## Table of band gaps for crystals of space group P-4m2

Below are the band gaps of 8 crystals of space group P-4m2. These were computed, not measured. We used PBE as run in GPAW 26.7.0. Before these calculations, the structures were relaxed with r2SCAN. We did not calculate the mean atomic mass. We read it off the chemical formula.

| crystal | band gap (eV) | mean atomic mass (u) |
|---|---|---|
| ZrGeO4 | 1.135 | 38.0 |
| Si3Ge | 0.447 | 39.2 |
| ZrNbO4 | 0.000 | 41.4 |
| Zr2Hf4SiGeO16 | 3.908 | 52.2 |
| ZrHfO4 | 4.295 | 55.6 |
| Li4Ag2BiSb | 0.000 | 71.8 |
| Ag2BrCl | 1.158 | 82.8 |
| GaInSb2 | 0.000 | 107.0 |

Among the crystals that contain oxygen, 4 in all, the band gap averaged 2.334 eV. The remaining crystals averaged 0.401 eV. Knowing the mean atomic mass did not help to predict the band gap here. The two were not clearly related.